### Table of change in volume per atom, maximum atomic spin moment and density of states near the Fermi level for chromium-doped crystals

This table holds the change in volume per atom, maximum atomic spin moment and density of states near the Fermi level of 6 chromium-doped crystals. The numbers come from r2SCAN+rVV10 calculations run in the unnamed plane-wave code.

```
crystal    crystal structure                      defect  change in volume (%)  max. spin moment of an atom (μB)  DOS within 0.4 eV of the Fermi level (states/eV per atom)
Ge2Sb2Te5              P-3m1  Cr-doped, cell of 36 atoms                -1.483                              3.63                                                      0.177
NbC                rock salt  Cr-doped, cell of 32 atoms                -0.888                              2.31                                                      0.367
NbWSe4                 P-6m2  Cr-doped, cell of 24 atoms                -0.673                              2.44                                                      0.200
MoN                  WC type  Cr-doped, cell of 36 atoms                -0.465                              2.66                                                      0.520
TiN                rock salt  Cr-doped, cell of 32 atoms                -0.351                              2.33                                                      0.394
Ni                       fcc  Cr-doped, cell of 27 atoms                 0.906                              2.54                                                      1.176
```

The change in volume per atom is largest for Cr-doped Ni (0.906 %) and smallest for Cr-doped Ge2Sb2Te5 (-1.483 %). Compare the change in volume per atom and density of states near the Fermi level columns. Mostly, where the change in volume per atom is larger, the density of states near the Fermi level is higher too. Compare Cr-doped NbWSe4 (change in volume per atom -0.673 %, density of states near the Fermi level 0.200 states/eV per atom) with Cr-doped NbC (change in volume per atom -0.888 %, density of states near the Fermi level 0.367 states/eV per atom). Cr-doped NbWSe4 has the larger change in volume per atom, yet the lower density of states near the Fermi level.